**Computed transverse speed of sound, volume per atom and density for crystals that contain magnesium**

For 16 crystals that contain magnesium, the table gives the transverse speed of sound, volume per atom and density, all calculated in the chgnet package at the CHGNet 0.3.0 level.

| crystal | structure | transverse speed of sound (km/s) | volume per atom (Å³) | density (g/cm³) |
|---|---|---|---|---|
| MgPd3 | Cu3Au type | 1.614 | 15.69 | 9.09 |
| MgBe2P2 | P-3m1 | 2.713 | 14.40 | 2.40 |
| TmMg3 | Cu3Au type | 1.745 | 24.85 | 4.04 |
| Mg3CdO4 | Pm | 2.643 | 13.46 | 3.85 |
| MgCoO2 | P3m1 | 2.713 | 12.26 | 3.90 |
| MgCuO2 | P3m1 | 2.081 | 11.87 | 4.19 |
| MgCr2O4 | spinel | 3.290 | 10.92 | 4.18 |
| Mg2Ni | antifluorite | 2.295 | 19.19 | 3.09 |
| MgMnSO | Cm | 2.991 | 14.32 | 3.69 |
| MgF2 | Pbcn | 3.572 | 11.17 | 3.09 |
| MgTiO3 | Imma | 4.787 | 10.43 | 3.83 |
| MgBe2N2 | P-3m1 | 5.644 | 7.74 | 3.02 |
| MgFe2O4 | spinel | 3.165 | 11.15 | 4.25 |
| Mg2Cd3Se5 | I-4m2 | 1.268 | 29.00 | 4.47 |
| MgSe | rock salt | 1.638 | 20.77 | 4.13 |
| YMg | CsCl type | 1.616 | 27.50 | 3.42 |

The volume per atom and the transverse speed of sound mostly move in opposite directions, so a larger volume per atom usually means a lower transverse speed of sound. Not every pair fits. The volume per atom of MgBe2P2 is larger than that of MgCuO2 (14.40 Å³ against 11.87 Å³), and still the transverse speed of sound of MgBe2P2 is higher (2.713 km/s against 2.081 km/s). The highest transverse speed of sound in the table belongs to MgBe2N2, at 5.644 km/s, and the lowest transverse speed of sound belongs to Mg2Cd3Se5, at 1.268 km/s.